Calculations with PBE in GPAW 26.7.0 gave the maximum zone-centre phonon frequency without LO shift, volume per atom and minimum optical phonon frequency for 9 crystals that contain bismuth, which are tabulated below.

| crystal | max. phonon at Γ, no LO shift (cm⁻¹) | volume per atom (Å³) | min. optical phonon at Γ (cm⁻¹) |
|---|---|---|---|
| RbTl2Bi (Heusler) | 87.6 | 35.632 | 50.4 |
| Ba3SrBi2 (Immm) | 110.4 | 45.025 | 36.6 |
| KTl2Bi (Heusler) | 113.8 | 33.876 | 54.2 |
| Sr2AgAuBi2 (P-6m2) | 124.8 | 30.882 | −26.1 |
| Ge2BiSbTe5 (Cm) | 161.2 | 32.849 | −53.3 |
| GaInBi2 (P-4m2) | 166.7 | 36.530 | 26.0 |
| ScNiBi (half-Heusler) | 213.0 | 20.346 | 172.0 |
| TlBiS2 (R-3m) | 231.2 | 27.740 | 37.5 |
| Li3Bi (Fm-3m) | 309.1 | 19.046 | 156.1 |

The maximum zone-centre phonon frequency without LO shift ranged from 87.6 cm⁻¹ for RbTl2Bi to 309.1 cm⁻¹ for Li3Bi. Crystals with a larger volume per atom mostly showed a lower maximum zone-centre phonon frequency without LO shift. One deviation concerned GaInBi2 and KTl2Bi. Although GaInBi2 had the larger volume per atom, with 36.530 Å³ against 33.876 Å³, its maximum zone-centre phonon frequency without LO shift (166.7 cm⁻¹) was higher than that of KTl2Bi (113.8 cm⁻¹).

Phonon frequencies were tabulated with imaginary values shown as negative. A negative value was read as evidence that the structure was unstable in this form.